# Films with (010) faces: calculated work function and surface energy

For 7 films with (010) faces, the table reports work function and surface energy as obtained from calculations with PBEsol. These calculations were carried out in GPAW.

| crystal | crystal structure | film | work function (eV) | surface energy (J/m²) |
|---|---|---|---|---|
| CaSn(010) | Cmcm | 11.5 Å | 2.568 | 0.5 |
| Nb2VWO8(010) | Cmm2 | 6.8 Å | 5.030 | 1.0 |
| Ir2Se3(010) | Pbcn | 6.3 Å | 5.121 | 1.2 |
| MgAgN(010) | Pnma | 7.1 Å | 4.317 | 1.2 |
| Y2Al2SiGe(010) | Amm2 | 6.0 Å | 3.526 | 1.4 |
| YScIn2N4(010) | Cm | 5.0 Å | 4.101 | 2.2 |
| Al3NiRu2(010) | Cmmm | 12.3 Å | 4.861 | 2.5 |

The surface energy ranges from 0.5 J/m² for CaSn(010) to 2.5 J/m² for Al3NiRu2(010). Knowing the surface energy of a crystal in this table says little about its work function.